A look at density of states near the Fermi level, mean nearest-neighbour distance and Fermi velocity in crystals that contain aluminium

The table below gathers 12 crystals that contain aluminium and gives their density of states near the Fermi level, mean nearest-neighbour distance and Fermi velocity, all calculated with r2SCAN in the unnamed plane-wave code.

| crystal | DOS within 0.2 eV of the Fermi level (states/eV per atom) | mean nearest-neighbour distance (Å) | mean Fermi velocity (×10⁵ m/s) |
|---|---|---|---|
| TaAlCN (P3m1) | 0.4 | 1.99 | 2.7 |
| Nb2AlC (R-3m) | 0.6 | 2.36 | 4.2 |
| Al3Co (P4/mmm) | 0.4 | 2.52 | 6.3 |
| AlRh (WC type) | 0.7 | 2.54 | 5.4 |
| AlCu3 (I4/mmm) | 0.3 | 2.56 | 10.0 |
| AlCu2Pt (Heusler) | 0.3 | 2.57 | 10.8 |
| ZnAl (P4/mmm) | 0.4 | 2.62 | 14.3 |
| AlW2 (Fmmm) | 0.5 | 2.68 | 6.0 |
| Al3Ag (P-6m2) | 0.4 | 2.83 | 9.7 |
| AlSn (NiAs type) | 0.4 | 2.84 | 11.1 |
| AlAuTe2 (R-3m) | 0.4 | 2.87 | 7.3 |
| MgAl (R-3m) | 0.4 | 2.97 | 12.5 |

As a rule, crystals with a higher Fermi velocity here also have a larger mean nearest-neighbour distance, though the pattern is not without exceptions. ZnAl and AlAuTe2 go against the tendency: ZnAl has the higher Fermi velocity of the two (14.3 ×10⁵ m/s against 7.3 ×10⁵ m/s), while its mean nearest-neighbour distance is smaller (2.62 Å against 2.87 Å).